Elastic constant C12 and minimum optical phonon frequency of crystals that contain cadmium from calculation

Here you find 6 crystals that contain cadmium with their elastic constant C12 and minimum optical phonon frequency, each calculated with PET-OMat-S in UPET 0.3.1.

\begin{tabular}{lrrr}
\hline
crystal & structure & C12 (GPa) & min. optical phonon at Γ (cm⁻¹) \\
\hline
CdFe6Si & R-3m & 6 & 106 \\
Cd2Co3Ni3C2 & P-4m2 & 130 & 91 \\
BeCdSeS & R3m & 40 & 83 \\
BeCd3O4 & I-42m & 100 & 80 \\
InCd2CuS4 & I-42m & 49 & 61 \\
ZnCdSe2 & P3m1 & 37 & 42 \\
\hline
\end{tabular}

If you sort by minimum optical phonon frequency, the elastic constants C12 come out with no clear pattern. The minimum optical phonon frequency is highest for CdFe6Si, at 106 cm⁻¹, and lowest for ZnCdSe2, at 42 cm⁻¹.